**Computed effective electron mass, effective hole mass and elastic constant C33 for crystals that contain scandium**

The effective electron mass, effective hole mass and elastic constant C33 in this table came from PBEsol calculations run in VASP, one for each of the 10 crystals that contain scandium.

| crystal | electron mass (mₑ) | hole mass (mₑ) | C33 (GPa) |
|---|---|---|---|
| Rb2ScInSe4 (I-42m) | 0.53 | 1.566 | 70.8 |
| Sc2CuAgS4 (I-42m) | 1.34 | 1.167 | 74.6 |
| ScAlP2 (P-4m2) | 0.48 | 0.924 | 114.9 |
| LaSc2S4Br (P4/mmm) | 0.72 | 0.608 | 75.0 |
| ScAlIn2N4 (P3m1) | 0.17 | 0.542 | 225.6 |
| ScIn2N3 (P3m1) | 0.13 | 0.425 | 231.1 |
| ScBSe3 (R-3c) | 0.73 | 0.383 | 69.4 |
| Y2ScInN4 (P4mm) | 0.21 | 0.365 | 301.1 |
| ScGaAsP (R3m) | 0.54 | 0.280 | 122.2 |
| ScTlSe2 (R-3m) | 0.74 | 0.210 | 92.3 |

When we lined up elastic constant C33 against effective electron mass, the crystals with a higher elastic constant C33 mostly had a smaller effective electron mass, though not in every case. ScTlSe2 and Rb2ScInSe4 were among the cases that broke the trend. With 92.3 GPa, ScTlSe2 had an elastic constant C33 that was higher than the 70.8 GPa of Rb2ScInSe4, and still its effective electron mass of 0.74 mₑ was larger than the 0.53 mₑ of Rb2ScInSe4. Y2ScInN4 stood out with the highest elastic constant C33 of the set, 301.1 GPa, and ScBSe3 with the lowest elastic constant C33, 69.4 GPa. We should keep in mind that calculations of this kind do not settle whether all of these crystals can be made. Some are known only on paper.